For 13 crystals that contain nitrogen, the formation energy and elastic constant C33 were calculated with MACE-MPA-0 using MACE and are given below.

| crystal | formation energy (eV/atom) | C33 (GPa) |
|---|---|---|
| Cs2Zn3SN2 (P6/mmm) | -0.0994 | 33.86 |
| TaW2N3 (P-62m) | -0.5064 | 813.78 |
| ZrCrN2 (P-3m1) | -0.7823 | 495.69 |
| ScInN2 (P-3m1) | -0.8217 | 308.57 |
| ScGaN2O8 (P-4) | -1.0377 | 49.04 |
| Al5Ga2BN8 (P3m1) | -1.0576 | 377.54 |
| HfNbCN (P3m1) | -1.0867 | 479.18 |
| Hf3MoC2N2 (P4mm) | -1.0896 | 484.33 |
| HfNb2CN2 (I4mm) | -1.1717 | 519.71 |
| ScAl2GaN4 (P-42m) | -1.1950 | 260.91 |
| Zr4N3 (R3m) | -1.4938 | 309.11 |
| Zr2HfTaN4 (P4mm) | -1.5550 | 429.20 |
| LuTiN2 (P4/mmm) | -1.7272 | 462.93 |

The formation energy varies without a discernible dependence on the elastic constant C33. The mean elastic constant C33 is 206.17 GPa among the 3 crystals that contain scandium and 440.53 GPa among the others.